Table of Debye temperature, density and bulk modulus for crystals of three elements

For each of 15 crystals of three elements, the table gives Debye temperature, density and bulk modulus. Values are results of PBEsol calculations carried out with the unnamed code.

```
crystal               elastic Debye temperature (K)  density (g/cm³)  bulk modulus (GPa)
Ti4CN3 (Pm-3m)                               992.78            5.409                 295
ThWB4 (Cmmm)                                 624.32           11.411                 245
Ce3ZrO8 (P4/mmm)                             494.62            7.071                 206
VRuSi (half-Heusler)                         326.44            6.607                 198
TiCo2Si2 (I4/mmm)                            582.64            5.913                 196
In5BN6 (P31m)                                443.44            6.936                 158
ZrCoGe2 (P4/nmm)                             438.67            7.850                 140
Ni3PtAs8 (R-3)                               386.08            8.340                 137
LaTaO4 (Cmc2_1)                              415.18            7.875                 133
LaAg3B2 (P6/mmm)                             339.53            8.643                 129
Hf2GeSn (R3m)                                233.52           10.444                  98
Be3CuS4 (P-43m)                              390.68            3.055                  95
SrGa2Au3 (P6/mmm)                            197.95           11.224                  90
CsLaS2 (R-3m)                                232.36            4.426                  40
Na6MnCl8 (Fm-3m)                             278.08            2.285                  22
```

Crystals with a higher Debye temperature tend to have a higher bulk modulus as well, though not in every case. LaTaO4 and VRuSi do not follow this tendency. LaTaO4 has the higher Debye temperature (415.18 K against 326.44 K), but its bulk modulus (133 GPa) is lower than that of VRuSi (198 GPa). Another case: with Debye temperature values of 390.68 K for Be3CuS4 and 339.53 K for LaAg3B2, Be3CuS4 has the higher Debye temperature, while its bulk modulus of 95 GPa is lower than the value of 129 GPa found for LaAg3B2. The bulk modulus ranges from 22 GPa for Na6MnCl8 to 295 GPa for Ti4CN3.